# A table of refractive index, volume per atom, minimum optical phonon frequency and static permittivity for crystals that contain gallium

The refractive index, volume per atom, minimum optical phonon frequency and static permittivity of 13 crystals that contain gallium fill the table below. None of these numbers is measured. The unnamed code computes them all with PBEsol.

| crystal | structure | long-wavelength refractive index | volume per atom (Å³) | min. optical phonon at Γ (cm⁻¹) | static relative permittivity |
|---|---|---|---|---|---|
| Al4GaP5 | R3m | 2.956 | 20.40 | 63 | 11 |
| Sc3GaN4 | R-3m | 3.218 | 10.70 | 108 | 48 |
| AlGaAg2S4 | I-4 | 2.604 | 20.81 | 35 | 9 |
| Na2AlGaS4 | I-4 | 2.110 | 22.36 | 91 | 8 |
| ScGaO3 | R3c | 2.166 | 10.58 | 169 | 18 |
| Li2GaInS4 | I-4 | 2.256 | 21.04 | 95 | 8 |
| Al2Ga2SnO8 | C2/m | 1.904 | 11.21 | 127 | 10 |
| ScGa5N6 | P3m1 | 2.484 | 11.83 | 59 | 11 |
| Al3Ga2P5 | C2 | 3.029 | 20.33 | 117 | 11 |
| LiGaSeS | I2_12_12_1 | 2.356 | 21.25 | 83 | 8 |
| Al2GaInN4 | P-42m | 2.391 | 11.83 | 153 | 10 |
| Sc2AlGaO6 | P-6m2 | 2.074 | 10.64 | 125 | 22 |
| TaNbGa2O8 | P2 | 2.302 | 10.60 | 125 | 24 |

ScGaO3 has the highest minimum optical phonon frequency in the table, 169 cm⁻¹, while AlGaAg2S4 has the lowest, 35 cm⁻¹. Sort the crystals by minimum optical phonon frequency, and their volumes per atom mostly run the other way. With a minimum optical phonon frequency of 95 cm⁻¹, Li2GaInS4 outranks ScGa5N6 at 59 cm⁻¹. Its volume per atom, however, comes out larger: 21.04 Å³ for Li2GaInS4 against 11.83 Å³ for ScGa5N6. Among the crystals, 4 contain oxygen. Their mean minimum optical phonon frequency is 136 cm⁻¹, against 89 cm⁻¹ for all the others.